## Results on shear modulus and volume per atom for crystals of space group R3c

Below are the shear modulus and volume per atom of 18 crystals of space group R3c. All values come from PET-OMAD-S calculations run in UPET 0.3.1.

| crystal | shear modulus (GPa) | volume per atom (Å³) |
|---|---|---|
| K3SbS3 | 10.39 | 28.856 |
| LiNbO3 | 68.21 | 10.517 |
| AlGaS3 | 41.44 | 17.523 |
| AlGaO3 | 120.85 | 9.115 |
| LiTaO3 | 89.33 | 10.492 |
| LiOsO3 | 77.91 | 9.655 |
| NiBiO3 | 48.58 | 11.114 |
| AlGaSe3 | 29.48 | 20.812 |
| LiSbS3 | 25.09 | 19.881 |
| In3SbS3 | 20.25 | 24.541 |
| GaInO3 | 74.81 | 11.057 |
| Zr3PC | 68.82 | 17.448 |
| InBiS3 | 16.88 | 24.415 |
| Zr3CN | 98.86 | 14.537 |
| GaInS3 | 25.77 | 19.910 |
| Na3SbS3 | 16.03 | 22.475 |
| AlBiO3 | 74.91 | 11.021 |
| NaNbO3 | 52.71 | 11.983 |

- In general, the volume per atom is smaller where the shear modulus is higher, with some exceptions.
- For Zr3CN and LiNbO3, things go the other way: Zr3CN leads in shear modulus with 98.86 GPa against 68.21 GPa, but its volume per atom is larger, at 14.537 Å³ compared with 10.517 Å³.
- Averaged over the 8 crystals that contain oxygen, the volume per atom is 10.619 Å³, compared with 21.040 Å³ for all others.